All the values in the table below come from calculations, not measurements: LDA in SIESTA was used to work out the net spin moment per atom and work function of 7 films with (11-20) faces. The crystal structures used here had already been relaxed with PBE, which is a different method.

| crystal | crystal structure | film | net moment per atom (μB) | work function (eV) |
|---|---|---|---|---|
| FeSe(11-20) | NiAs type | 7.7 Å | 1.722 | 5.36 |
| FeNiPt(11-20) | P3m1 | 6.7 Å | 1.328 | 4.61 |
| CoPd(11-20) | R-3m | 8.0 Å | 1.117 | 4.76 |
| NaCrSeS(11-20) | R3m | 5.5 Å | 0.750 | 4.03 |
| NaCrSe2(11-20) | R-3m | 3.8 Å | 0.750 | 4.31 |
| CrAgTe2(11-20) | R3m | 4.1 Å | 0.750 | 5.04 |
| MgNiO2(11-20) | R-3m | 9.0 Å | 0.438 | 4.28 |

- Broadly speaking, where the net spin moment per atom is larger, the work function is larger as well.
- Not every pair follows this. The work function of FeNiPt(11-20) (4.61 eV) is smaller than that of CrAgTe2(11-20) (5.04 eV), even though FeNiPt(11-20) has a larger net spin moment per atom, 1.328 μB against 0.750 μB.
- The largest work function in this table is that of FeSe(11-20), 5.36 eV, while the smallest is that of NaCrSeS(11-20), 4.03 eV.